**Calculated density of states near the Fermi level and mean nearest-neighbour distance of films with (110) faces that contain niobium**

For 12 films with (110) faces that contain niobium, I computed the density of states near the Fermi level and mean nearest-neighbour distance with VASP at the PBE level, and the results are collected in the following table.

| crystal | crystal structure | film | DOS within 0.2 eV of the Fermi level (states/eV per atom) | mean nearest-neighbour distance (Å) |
|---|---|---|---|---|
| HfNbC2(110) | P4/mmm | 6.9 Å | 0.3 | 2.2218 |
| ZrNbCN(110) | P4/mmm | 4.6 Å | 0.4 | 2.1772 |
| Ta5Nb2B7(110) | – | 11 Å, Nb at the surface | 0.5 | 2.2578 |
| Ta2NbSiC2(110) | I4mm | 6.6 Å | 0.5 | 2.1937 |
| TiNb2CN2(110) | I4mm | 4.4 Å | 0.6 | 2.0938 |
| ZrTaNb2Tc4(110) | – | 9 Å, Zr at the surface | 0.9 | 2.6810 |
| NbMo(110) | – | 9 Å, Mo at the surface | 0.9 | 2.6492 |
| Nb3Ag2(110) | – | 12 Å, Ag at the surface | 1.0 | 2.8393 |
| NbAlCo2(110) | P4/mmm | 7.9 Å | 1.1 | 2.5002 |
| TaNb(110) | – | 9 Å, Nb at the surface | 1.2 | 2.7809 |
| Nb(110) | – | 9 Å, Nb at the surface | 1.3 | 2.7704 |
| Ta2Nb3(110) | – | 12 Å, Ta at the surface | 1.6 | 2.8007 |

Ta2Nb3(110) has the highest density of states near the Fermi level in the table, at 1.6 states/eV per atom, while HfNbC2(110) has the lowest, at 0.3 states/eV per atom. A larger mean nearest-neighbour distance usually goes together with a higher density of states near the Fermi level in this table. The tendency does not hold for HfNbC2(110) and TiNb2CN2(110). The mean nearest-neighbour distance is 2.2218 Å for HfNbC2(110) and 2.0938 Å for TiNb2CN2(110), so it is larger for HfNbC2(110), whereas the density of states near the Fermi level of HfNbC2(110) (0.3 states/eV per atom) is lower than that of TiNb2CN2(110) (0.6 states/eV per atom). Nb3Ag2(110) and Nb(110) form another exception. In my results the mean nearest-neighbour distance of Nb3Ag2(110) is 2.8393 Å and that of Nb(110) is 2.7704 Å, making it the larger mean nearest-neighbour distance of the two. The density of states near the Fermi level of Nb3Ag2(110), however, is 1.0 states/eV per atom, which is lower than the 1.3 states/eV per atom found for Nb(110). Taking the 4 crystals that contain carbon as a group, I obtain a mean density of states near the Fermi level of 0.5 states/eV per atom, against 1.1 states/eV per atom for all other entries.